Here you find 15 point defects in crystals that contain aluminium with their distance to the site's neighbours, change in volume per atom and maximum gap near the Fermi level, each calculated with PBE in VASP.

| crystal | crystal structure | defect | mean distance to neighbours (Å) | change in volume (%) | max. gap near the Fermi level (eV) |
|---|---|---|---|---|---|
| AlCuS2 | I-42d | Br-doped, cell of 32 atoms | 2.9770 | 2.6 | 1.1 |
| Al7Sb3As4 | R3m | Te-doped, cell of 42 atoms | 2.7365 | 0.2 | 0.2 |
| Al2AsP | P3m1 | Te-doped, +1.2% biaxial strain in the (0001) plane, cell of 36 atoms | 2.7095 | 0.4 | 1.7 |
| Al5GaAs6 | Pmm2 | 4.17% Se | 2.5891 | 0.5 | 1.3 |
| Al2B3As5 | C2 | 16.7% Ge | 2.4834 | 5.6 | 0.8 |
| AlGaSbAs | P3m1 | 11.1% Si | 2.4488 | -0.4 | 0.3 |
| AlAs | wurtzite | Be-doped, cell of 36 atoms | 2.3084 | -1.5 | 1.7 |
| AlGa2N3 | Cm | 5.56% S | 2.2881 | 4.5 | 2.1 |
| GaAlN2 | P3m1 | 5.56% Si | 2.2732 | 4.5 | 0.9 |
| AlN | wurtzite | S-doped, cell of 48 atoms | 2.2519 | 3.3 | 3.8 |
| Sc2AlInN4 | Cm | 12.5% Hf | 2.2312 | 0.3 | 1.3 |
| Al3GaIn2N6 | Cm | Sn-doped, cell of 36 atoms | 2.1016 | 3.0 | 1.1 |
| Al2O3 | R3m | 4.76% N, −2% biaxial strain in the (0001) plane | 2.0748 | 1.3 | 2.3 |
| ZnAl4CdO8 | F-43m | In-doped, cell of 56 atoms | 2.0565 | 0.6 | 2.9 |
| AlH3 | R-3c | Sn-doped, −1.6% biaxial strain in the (0001) plane, cell of 64 atoms | 1.8889 | 2.8 | 1.5 |

The change in volume per atom and the distance to the site's neighbours show no clear relation in this table. If you average the change in volume per atom over the 5 crystals that contain nitrogen, you get 3.1 %. For the remaining crystals you get 1.2 %.